Crystals with the rock-salt structure: density and lattice parameter a

The density and lattice parameter a given here for 14 crystals with the rock-salt structure came from revPBE calculations run in the unnamed code. Mean atomic masses were taken from the formulas, not from the calculations.

| crystal | density (g/cm³) | mean atomic mass (u) | a (Å) |
|---|---|---|---|
| LiCl | 1.95 | 21.20 | 5.246 |
| NaCl | 1.96 | 29.22 | 5.827 |
| TiH | 4.33 | 24.44 | 4.215 |
| ScAs | 4.73 | 59.94 | 5.522 |
| SnS | 4.90 | 75.38 | 5.892 |
| MnO | 5.16 | 35.47 | 4.504 |
| CuS | 5.30 | 47.80 | 4.929 |
| LaS | 5.48 | 85.48 | 5.918 |
| SnSe | 5.76 | 98.84 | 6.108 |
| AgBr | 5.92 | 93.89 | 5.951 |
| SnTe | 6.07 | 123.16 | 6.460 |
| InTe | 6.28 | 121.21 | 6.354 |
| NbC | 7.66 | 52.46 | 4.498 |
| HfN | 13.42 | 96.25 | 4.567 |

The largest lattice parameter a in the table belonged to SnTe (6.460 Å), the smallest to TiH (4.215 Å). A higher mean atomic mass tended to go with a larger lattice parameter a in this table.

An example that did not follow was NbC against LiCl. The mean atomic mass was 52.46 u for NbC and 21.20 u for LiCl, yet the lattice parameter a of NbC (4.498 Å) was smaller than that of LiCl (5.246 Å). Averaged over the 3 crystals that contain tin, the lattice parameter a was 6.153 Å. For the remaining crystals the mean was 5.230 Å.